**Crystals that contain phosphorus: band gaps**

The table lists the band gaps of 11 crystals that contain phosphorus, as calculated with LDA in CP2K. Relaxation of the crystal structures had been carried out with PBE before these calculations. The mean atomic mass follows from the composition and is therefore not a calculated result. Band gaps calculated with LDA are usually smaller than measured ones.

```
crystal      structure  mean atomic mass (u)  band gap (eV)
AlGa2P3           Imm2                  43.2          1.568
Al3As2P           Imm2                  43.6          1.490
GaAlP2            P3m1                  39.7          1.341
Al2Ga2AsP3         R3m                  45.2          1.115
B3SbP2              Cc                  36.0          0.920
Cs4Sb3P3            Cm                  99.0          0.355
Al2In3As2P3        R3m                  64.1          0.294
GaIn3P4             Cm                  67.3          0.245
La4PN3           Pm-3m                  78.6          0.000
Cu2SnAsP          P4mm                  70.3          0.000
Zn3Cu3P4         P-43m                  51.1          0.000
```

The 5 crystals that contain aluminium have a mean band gap of 1.162 eV, against 0.253 eV for the remaining ones. As a rule, crystals whose band gap is larger have a lower mean atomic mass. The tendency is not followed by Cs4Sb3P3 and Zn3Cu3P4. Although the band gap of Cs4Sb3P3 is larger (0.355 eV against 0.000 eV), its mean atomic mass is higher than that of Zn3Cu3P4 (99.0 u against 51.1 u).